The table below lists the elastic constant C11, elastic constant C12 and Poisson's ratio of 10 crystals that contain cobalt, calculated with MEAM in LAMMPS.

```
crystal      structure  C11 (GPa)  C12 (GPa)  Poisson's ratio
CoCu2           I4/mmm     254.47         81            0.328
Fe2CoNi          P-6m2     291.32        156            0.339
MnFeCo2         P4/mmm     211.78        192            0.367
Co5Pd3           P-6m2     325.89        165            0.339
MnFeCo3Ni3        P4mm     266.15        151            0.317
CoCu2         fluorite     162.23         75            0.296
Co5Cu            P-6m2     317.22        142            0.320
CoCu3       Cu3Au type     206.60        125            0.315
CrCo3             R-3m     316.23        163            0.356
Al5CoNi4        P4/mmm     232.44         81            0.287
```

- There is a tendency for the elastic constant C12 to increase along with the Poisson's ratio: crystals with a higher Poisson's ratio mostly have a higher elastic constant C12.
- An exception is CoCu2 (I4/mmm): its Poisson's ratio (0.328) is higher than that of MnFeCo3Ni3 (0.317), yet its elastic constant C12 (81 GPa) is lower than that of MnFeCo3Ni3 (151 GPa).
- The highest Poisson's ratio in the table is that of MnFeCo2, at 0.367, whereas Al5CoNi4, at 0.287, has the lowest.